### Crystals of two elements: densities of states near the Fermi level

The following table contains calculated values of densities of states near the Fermi level for 11 crystals of two elements. The calculations were carried out in VASP 6.6.1 with r2SCAN. For the relaxation of the crystal structures, which was done before these calculations, PBEsol had been used. The mean atomic mass in the table is not a result of the calculations. It follows directly from the formula.

| crystal | structure | DOS within 0.2 eV of the Fermi level (states/eV per atom) | mean atomic mass (u) |
|---|---|---|---|
| VS2 | Pnnm | 0.237 | 38.4 |
| Ba2Ge3 | Imm2 | 0.502 | 98.5 |
| IrRu | P-3m1 | 0.813 | 146.6 |
| MnFe7 | Cmmm | 0.667 | 55.7 |
| TaNb2 | cubic Laves | 0.705 | 122.3 |
| Ti2Pd3 | Cmcm | 0.682 | 83.0 |
| MnPt7 | Cmmm | 1.010 | 177.6 |
| Ti3Ir | Pm-3n | 1.221 | 84.0 |
| Ca2Sn | P6_3/mmc | 0.095 | 66.3 |
| GaMo3 | Pm-3n | 0.431 | 89.4 |
| CrB2 | P6/mmm | 0.413 | 24.5 |

- In general, the density of states near the Fermi level tends to be higher where the mean atomic mass is higher. This is a tendency, not a strict rule.
- Not all crystals follow the trend, as TaNb2 and Ti3Ir show. The mean atomic mass is higher for TaNb2 (122.3 u versus 84.0 u), but the density of states near the Fermi level of TaNb2, 0.705 states/eV per atom, is lower than that of Ti3Ir, 1.221 states/eV per atom.
- The highest density of states near the Fermi level in the table is found for Ti3Ir (1.221 states/eV per atom), and the lowest density of states near the Fermi level for Ca2Sn (0.095 states/eV per atom).
- If Ti2Pd3 is compared with Ti3Ir, almost equal values of mean atomic mass are found, 83.0 u and 84.0 u. The density of states near the Fermi level is clearly different, though: 0.682 states/eV per atom and 1.221 states/eV per atom.